The table lists the minimum direct gaps of 10 crystals of space group C2/m, calculated with PBEsol in GPAW. Crystal structures were taken from earlier PBE relaxations. The listed mean atomic mass derives from composition alone, not from the calculations.

| crystal | mean atomic mass (u) | minimum direct gap (eV) |
|---|---|---|
| Sc2Si2O7 | 23.46 | 4.45 |
| TaAlO4 | 45.32 | 4.31 |
| NbAlO4 | 30.65 | 3.74 |
| ZrSi3O8 | 25.29 | 2.93 |
| Na3In2Cl5 | 47.59 | 2.90 |
| Al3InN4 | 31.47 | 2.86 |
| CaV2O6 | 26.44 | 2.75 |
| LiAg3Cl4 | 59.04 | 1.31 |
| Sr2TaInN4 | 65.88 | 1.05 |
| TiC3O8 | 17.66 | 0.16 |

The values of mean atomic mass scatter without a clear dependence on minimum direct gap. Sc2Si2O7 has the largest minimum direct gap (4.45 eV) and TiC3O8 the smallest minimum direct gap (0.16 eV). The minimum direct gap of ZrSi3O8 (2.93 eV) is close to that of Na3In2Cl5 (2.90 eV), yet their mean atomic mass values differ clearly (25.29 u and 47.59 u).